### Calculated band gaps for crystals that contain arsenic

We calculate the band gaps of 15 crystals that contain arsenic with G0W0@PBE, running VASP, and collect the results in this table. We take the crystal structures from relaxations carried out with PBEsol. Unlike the other columns, the mean atomic mass follows from the formula rather than from the calculations.

```
crystal,mean atomic mass (u),band gap (eV)
K3As (P6_3/mmc),48.05,0.48
Ga2In2AsP3 (R3m),67.12,0.86
SrZn2As2 (P-3m1),73.64,0.92
AlIn2As3 (I-4m2),80.23,0.99
Fe2SbAsS2 (P2_1),62.08,1.03
B2SbAs (P3m1),54.58,1.13
BaLiAs (P-6m2),73.06,1.14
Al2BAs3 (I-4m2),48.26,1.47
Al4SbAs3 (Cm),56.81,1.65
Al2Ga2As3P (Cm),56.14,1.89
Al3Ga3As2P4 (Cm),46.99,1.99
AlGa3AsP3 (Cm),50.50,2.00
Al3As2P (I-4m2),43.63,2.09
Al2Ga4AsP5 (Cm),46.89,2.11
LiAsF6 (R-3),24.48,9.97
```

- LiAsF6 has the largest band gap in the table, at 9.97 eV, and K3As has the smallest, at 0.48 eV.
- In most cases, a crystal whose mean atomic mass is higher has a smaller band gap.
- Compare BaLiAs with K3As: BaLiAs has a higher mean atomic mass (73.06 u against 48.05 u), and still its band gap is larger (1.14 eV against 0.48 eV).